**Calculated maximum shift of a host atom, outward shift of the neighbours and gap between filled and empty levels of point defects in crystals that contain mercury**

The maximum shift of a host atom, outward shift of the neighbours and gap between filled and empty levels reported here for 6 point defects in crystals that contain mercury are calculated values. They were obtained with VASP, using PBEsol.

| crystal | crystal structure | defect | max. shift of a host atom (Å) | mean outward shift of neighbours (Å) | gap between filled and empty levels (eV) |
|---|---|---|---|---|---|
| HgZnTe2 | R3m | Zn vacancy, cell of 27 atoms | 0.357 | -0.149 | 0.000 |
| ZnCd2Hg3Te6 | P3m1 | Hg vacancy (site 3 of 3), cell of 35 atoms | 0.359 | -0.315 | 0.000 |
| KHgSb | P6_3/mmc | K vacancy, cell of 23 atoms | 0.088 | -0.028 | 0.000 |
| Hg4Te3Se | P-43m | Se-on-Hg antisite, cell of 32 atoms | 0.305 | 0.050 | 0.026 |
| MgHgTe2 | R3m | Hg-on-Te antisite (next to 1 Hg and 3 Mg), cell of 28 atoms | 1.750 | -0.107 | 0.436 |
| Zn2CdHgS4 | P3m1 | Cd-on-Zn antisite (site 1 of 2), +2.4% biaxial strain in the (0001) plane, cell of 32 atoms | 0.156 | 0.137 | 0.687 |

The gaps between filled and empty levels and outward shifts of the neighbours in the table are broadly correlated: crystals with a larger gap between filled and empty levels mostly show a larger outward shift of the neighbours. Counter to this tendency, the outward shift of the neighbours of the Hg-on-Te antisite in MgHgTe2 (-0.107 Å) is smaller than that of the K vacancy in KHgSb (-0.028 Å), even though the gap between filled and empty levels of the Hg-on-Te antisite in MgHgTe2 is larger (0.436 eV vs 0.000 eV).